The table gives density of states near the Fermi level and mean nearest-neighbour distance of 18 films with (010) faces. These are calculated values, obtained with PBEsol in Quantum ESPRESSO.

```
crystal,crystal structure,film,DOS within 0.2 eV of the Fermi level (states/eV per atom),mean nearest-neighbour distance (Å)
Al4Cu5Ir(010),C2/m,4.0 Å,0.585,2.434
Zr6CN5(010),Cmmm,6.9 Å,0.253,2.225
HfTiN2(010),Pmmn,6.6 Å,0.337,2.109
CoNi2RuSi4(010),–,"12 Å, Ru at the surface",0.376,2.262
HfTa2V2C5(010),Immm,6.6 Å,0.332,2.097
TiMo3N2(010),Imm2,6.3 Å,0.664,2.033
BaSr(010),–,"13 Å, Ba at the surface",1.188,4.080
TiPdSi2(010),Pmn2_1,11.4 Å,0.579,2.490
Ti2Ir2Si3Ge(010),–,"9 Å, Ge at the surface",0.663,2.400
TaNbN2(010),Pmm2,10.3 Å,0.410,2.152
ZrHfNbN3(010),Imm2,6.7 Å,0.359,2.160
SiC(010),Cm,7.2 Å,0.225,1.717
Pd2RhIr(010),C2/m,4.1 Å,1.847,2.581
BaAl2In2(010),Imm2,9.5 Å,0.557,2.915
PdSe2(010),Pa-3,6.3 Å,0.261,2.463
NbVO4(010),Pmma,3.9 Å,0.291,1.832
CrMo(010),–,"11 Å, Cr at the surface",0.953,2.507
TaW(010),–,"9 Å, Ta at the surface",0.793,2.721
```

Pd2RhIr(010) has the highest density of states near the Fermi level in the table, at 1.847 states/eV per atom. SiC(010) has the lowest, at 0.225 states/eV per atom. Sorting by mean nearest-neighbour distance roughly sorts by density of states near the Fermi level too. A larger mean nearest-neighbour distance mostly means a higher density of states near the Fermi level.

An exception: PdSe2(010) has a larger mean nearest-neighbour distance than TiMo3N2(010) (2.463 Å, 2.033 Å), but a lower density of states near the Fermi level (0.261 states/eV per atom, 0.664 states/eV per atom). The mean nearest-neighbour distance of PdSe2(010) is 2.463 Å, close to the 2.507 Å of CrMo(010). The density of states near the Fermi level is not close: 0.261 states/eV per atom for PdSe2(010), 0.953 states/eV per atom for CrMo(010). The 3 crystals that contain iridium have a mean density of states near the Fermi level of 1.032 states/eV per atom. The others average 0.505 states/eV per atom.